## Table of minimum direct gaps for a set of crystals that contain scandium

This report covers 8 crystals that contain scandium. Their minimum direct gaps were obtained from HSE06 calculations carried out in VASP and are given in the following table. All calculations start from structures that had previously been relaxed with PBE. Unlike the other columns, the mean atomic mass was not calculated but derived from the formula.

```
crystal            mean atomic mass (u)  minimum direct gap (eV)
Sc2SiGeO7 (Cm)                       28                      6.5
YScO3 (R3c)                          36                      6.3
LuScTa2O8 (Imm2)                     59                      5.0
ScTaPb2O6 (Pmm2)                     74                      3.8
Sc3AlGa2N6 (P3m1)                    32                      3.7
Sc2AlGaN4 (Cm)                       30                      2.7
ScInN2 (P-3m1)                       47                      2.1
ScInBN3 (P-3m1)                      35                      2.0
```

For these crystals, mean atomic mass and minimum direct gap appear to vary independently of each other. The 4 crystals that contain oxygen have a mean minimum direct gap of 5.4 eV, compared with 2.6 eV for the others. Whether every one of these crystals can be prepared is not shown by calculations of this kind, and some exist only on paper.